Films that contain indium, electron affinity, band gap and ionisation energy

Here are electron affinity, band gap and ionisation energy for 14 films that contain indium. All values come from PBE+D3(BJ) calculations run in CP2K 2026.2. The structures used here were relaxed with PBEsol first.

```
crystal             crystal structure    film  electron affinity (eV)  band gap (eV)  ionisation energy (eV)
In2Si2O7(110)                    C2/m  15.6 Å                    5.10          2.288                     7.4
AlInO3(100)                      C2/m   6.3 Å                    4.19          2.613                     6.8
Al2GaInO6(10-10)                P-3m1  11.0 Å                    4.35          1.669                     6.0
Ga2InN3(100)                   Cmc2_1   5.0 Å                    4.73          1.173                     5.9
InGaZnO4(11-20)                   R3m   5.0 Å                    4.68          1.154                     5.8
AlInAg2Se4(100)                   I-4  12.0 Å                    5.29          0.437                     5.7
Al4InP5(11-20)                    R3m   5.9 Å                    5.21          0.466                     5.7
Al2InP3(010)                     Imm2   5.9 Å                    5.22          0.405                     5.6
Al2GaInN4(010)                     Cm   4.8 Å                    4.19          1.081                     5.3
In2PN(11-20)                     P3m1   7.6 Å                    4.55          0.688                     5.2
InCuSe2(11-20)                   P3m1   4.1 Å                    4.02          1.018                     5.0
Ga2InAs3(100)                    Imm2   8.2 Å                    3.85          1.030                     4.9
GaIn2As3(11-20)                  P3m1   8.4 Å                    3.80          1.002                     4.8
Al2In3Sb4As(11-20)                R3m   6.7 Å                    4.55          0.203                     4.8
```

On the whole, crystals with a larger band gap also have a higher ionisation energy, though not every pair follows this. Not every pair follows it. For Ga2InAs3(100) the band gap is 1.030 eV and for AlInAg2Se4(100) it is 0.437 eV, but the ionisation energy of Ga2InAs3(100) (4.9 eV) is lower than that of AlInAg2Se4(100) (5.7 eV).